The table lists the defect formation energy and maximum shift of a host atom of 14 oxygen interstitials in crystals that contain oxygen, all calculated with PET-OMat-S in UPET 0.3.1.

| crystal | crystal structure | defect | defect formation energy (eV) | max. shift of a host atom (Å) |
|---|---|---|---|---|
| La2O3 | Ia-3 | O interstitial, cell of 41 atoms | 6.2 | 1.2 |
| Ga2O3 | R-3c | O interstitial, cell of 41 atoms | 5.9 | 0.7 |
| SnO2 | P4_2/mnm | O interstitial, cell of 25 atoms | 4.9 | 0.7 |
| CdO | rock salt | O interstitial, cell of 33 atoms | 3.5 | 0.7 |
| ZnO | rock salt | O interstitial, cell of 33 atoms | 4.4 | 0.7 |
| RuO2 | P4_2/mnm | O interstitial, cell of 25 atoms | 4.6 | 0.7 |
| CuO | P4_2/mmc | O interstitial, cell of 33 atoms | 2.8 | 0.7 |
| SiO2 | P4_2/mnm | O interstitial, −3.6% biaxial strain in the (001) plane, cell of 25 atoms | 10.0 | 0.7 |
| GeO2 | P4_2/mnm | O interstitial, cell of 49 atoms | 6.1 | 0.6 |
| Cu2O | Pn-3m | O interstitial, cell of 25 atoms | 1.2 | 0.4 |
| TiO | P-62m | O interstitial, cell of 37 atoms | 2.3 | 0.1 |
| Ti2O | CdI2 type | O interstitial, cell of 28 atoms | 1.0 | 0.1 |
| Zr4O | R-3 | O interstitial, cell of 31 atoms | 0.4 | 0.0 |
| Hf6O | P-31c | O interstitial, cell of 43 atoms | 0.5 | 0.0 |

A higher defect formation energy usually comes with a larger maximum shift of a host atom here, with some exceptions. Take the O interstitial in GeO2 and the O interstitial in CdO: the defect formation energy is higher for the O interstitial in GeO2 (6.1 eV against 3.5 eV), but the maximum shift of a host atom is smaller (0.6 Å against 0.7 Å). Looking at defect formation energy, the range runs from 0.4 eV for the O interstitial in Zr4O up to 10.0 eV for the O interstitial in SiO2.

The defects are neutral, and their energies refer to atoms exchanged with the pure elements.